**Calculated formation energies of crystals that contain silicon**

This table gives formation energies for 13 crystals that contain silicon. None of these values are measured. They come from PBEsol calculations carried out in Quantum ESPRESSO. Keep in mind that the mean atomic mass is taken from the formula and is not an outcome of the calculations.

```
crystal       structure  mean atomic mass (u)  formation energy (eV/atom)
NiPtSiGe           P2_1                  88.6                     −0.3663
Ba2SiGe3           Imm2                  86.8                     −0.5133
Si2Ge3Sn3          P3m1                  78.8                      0.0939
NiIr3Si8           Pmmm                  71.7                     −0.5412
YPd2Si2          I4/mmm                  71.6                     −1.0137
Ni8SiGe7             Pm                  62.9                     −0.3868
Zr2Nb3Si2N3          Cm                  55.9                     −1.0487
TaSi5Ge4C2           Pm                  53.0                      0.1961
Ni7RuSi4           C2/m                  52.0                     −0.5656
ZrHfTi2Si8           Cm                  49.2                     −0.6827
Ni2PdRu2Si10        R3m                  47.1                     −0.3848
Si9Pb             I-4m2                  46.0                      0.1356
Si4C3              R-3m                  21.2                      0.4177
```

We see no clear trend connecting the mean atomic mass to the formation energy here. Looking at the formation energy column, the largest value is 0.4177 eV/atom for Si4C3 and the smallest is −1.0487 eV/atom for Zr2Nb3Si2N3.

Calculations of this kind do not tell us whether all of these crystals can actually be made, and some of them exist only on paper.